Comparison of copper interstitials by maximum gap near the Fermi level and maximum shift of a host atom

Listed are 9 copper interstitials together with their maximum gap near the Fermi level and maximum shift of a host atom. The numbers come from calculations with PBE, run in Quantum ESPRESSO.

```
crystal    crystal structure                                                                    defect  max. gap near the Fermi level (eV)  max. shift of a host atom (Å)
La3YO6                  P3m1                                         Cu interstitial, cell of 31 atoms                                 1.9                          0.895
CuP2                  P2_1/c                                         Cu interstitial, cell of 25 atoms                                 0.5                          0.805
Ba2ScTaO6             P4/mmm                                         Cu interstitial, cell of 31 atoms                                 1.2                          0.485
Zr3HfO8                 Pmm2                                         Cu interstitial, cell of 25 atoms                                 2.3                          0.275
Zr2HfTiO8                I-4                                         Cu interstitial, cell of 25 atoms                                 2.1                          0.267
LiMnF3                P6_322                                         Cu interstitial, cell of 31 atoms                                 1.1                          0.214
Cd2SeS                    Cm                                         Cu interstitial, cell of 25 atoms                                 0.4                          0.186
BaBrCl                P4/nmm                                         Cu interstitial, cell of 25 atoms                                 1.6                          0.134
CaF2                  I4/mmm  Cu interstitial, +1% biaxial strain in the (001) plane, cell of 25 atoms                                 1.8                          0.097
```

If you sort the entries by maximum gap near the Fermi level, the maximum shift of a host atom does not follow any clear pattern.